We look at 6 point defects in crystals that contain platinum in this table. The defect formation energy and gap between filled and empty levels were calculated with PBEsol, using the unnamed code.

```
crystal   crystal structure                                                                        defect  defect formation energy (eV)  gap between filled and empty levels (eV)
TiPtGe                  R3m         Ti vacancy, −0.5% biaxial strain in the (111) plane, cell of 23 atoms                         4.340                                     0.000
K2PtCl4              P4/mmm                                                   K vacancy, cell of 27 atoms                         4.132                                     0.000
YPtSb          half-Heusler                                            Sb-on-Y antisite, cell of 24 atoms                         3.299                                     0.269
PtSbAs                P2_13                                           Pt-on-As antisite, cell of 48 atoms                         1.840                                     0.000
Pt2TeSe3                  –                     Te-on-Pt antisite (next to 6 Se), sheet, cell of 24 atoms                         1.454                                     0.074
PtS                P4_2/mmc  S-on-Pt antisite, −0.75% biaxial strain in the (001) plane, cell of 32 atoms                         0.407                                     0.556
```

Compare the defect formation energy with the gap between filled and empty levels. On the whole, a higher defect formation energy comes with a smaller gap between filled and empty levels. Take the Sb-on-Y antisite in YPtSb and the Pt-on-As antisite in PtSbAs. The defect formation energy of the Sb-on-Y antisite in YPtSb is higher, 3.299 eV against 1.840 eV. But its gap between filled and empty levels is larger, 0.269 eV against 0.000 eV.